Summary of computed band gap and effective hole mass for crystals that contain scandium

Listed below are the band gap and effective hole mass of 14 crystals that contain scandium, each computed at the LAK level with VASP. These calculations were performed on structures previously relaxed with r2SCAN.

| crystal | structure | band gap (eV) | hole mass (mₑ) |
|---|---|---|---|
| ScTaO4 | I4_1md | 3.9 | 2.128 |
| Sc2Ga2InN5 | R3m | 2.3 | 0.688 |
| Lu2YScO6 | R3 | 4.6 | 1.261 |
| ScAlO3 | Cm | 3.7 | 1.702 |
| YSc4InN6 | Cm | 1.1 | 0.434 |
| LaYSc2O6 | P-3m1 | 3.8 | 1.689 |
| Sc4AlN5 | Immm | 0.9 | 0.402 |
| YScN2 | P4/nmm | 0.7 | 0.385 |
| YScIn2N4 | Pm | 1.9 | 0.670 |
| ScAlN2 | Cm | 3.3 | 1.283 |
| ScAuC | P6_3mc | 0.5 | 0.396 |
| YScAl2O6 | P2_1/c | 4.1 | 1.292 |
| ScFeBi2O6 | R-3 | 1.8 | 1.625 |
| ScGaBN3 | P-3m1 | 1.0 | 1.130 |

With 2.128 mₑ, ScTaO4 showed the largest effective hole mass of all entries. At the other end, the effective hole mass of YScN2 was 0.385 mₑ. When the crystals were compared pairwise, the one with the larger band gap usually also had the larger effective hole mass.

The trend was broken by Lu2YScO6 and ScAlO3: although the band gap was larger for Lu2YScO6 (4.6 eV) than for ScAlO3 (3.7 eV), the effective hole mass of Lu2YScO6 was smaller, at 1.261 mₑ against 1.702 mₑ. The 6 crystals that contain oxygen had a mean effective hole mass of 1.616 mₑ, compared with 0.673 mₑ for the remainder.